A table of point defects in crystals that contain germanium with distance to the site's neighbours and change in volume per atom

Here are 13 point defects in crystals that contain germanium. We calculated their distance to the site's neighbours and change in volume per atom with GFN1-xTB, using tblite 0.8.0.

```
crystal,crystal structure,defect,mean distance to neighbours (Å),change in volume (%)
Si5Ge4C,I-4m2,20% Ga,2.5457,2.4
Si2Ge5Sn,R3m,25% Sb,2.7379,2.2
Si7Ge3,Imm2,7.14% Ga,2.5247,1.7
Ge7C,P-43m,"O-doped, cell of 32 atoms",2.6285,1.3
Si4Ge5Sn,R3m,"Sb-doped, cell of 30 atoms",2.6817,1.0
SiGe5C2,P-42m,"Al-doped, cell of 32 atoms",2.4130,0.8
SiGe,P-3m1,"6.25% Ga, −1.2% biaxial strain in the (0001) plane",2.4682,0.6
Si2Ge,Cm,"Ga-doped, cell of 36 atoms",2.5077,0.6
SiGe3,P-3m1,"In-doped, cell of 32 atoms",2.6782,0.6
SiGe4,R3m,"Al-doped, cell of 30 atoms",2.5138,0.4
Si5Ge2Sn3,R3m,20% P,2.4107,-1.8
Si2Ge3Sn,I-4m2,3.7% C,2.0745,-2.5
Si2GeSn,R3m,"B-doped, cell of 28 atoms",2.2152,-4.5
```

Put the change in volume per atom next to the distance to the site's neighbours. Mostly, when one goes up, so does the other. But look at Si5Ge4C with 20% Ga and Sb-doped Si4Ge5Sn. Si5Ge4C with 20% Ga has the larger change in volume per atom, 2.4 % against 1.0 %. Yet its distance to the site's neighbours is smaller: 2.5457 Å against 2.6817 Å. Which crystal has the largest change in volume per atom? That's Si5Ge4C with 20% Ga, at 2.4 %. The smallest belongs to B-doped Si2GeSn, at −4.5 %. Now group them. Crystals that contain tin: 5 of them, mean change in volume per atom −1.1 %. All the others: mean change in volume per atom 1.1 %.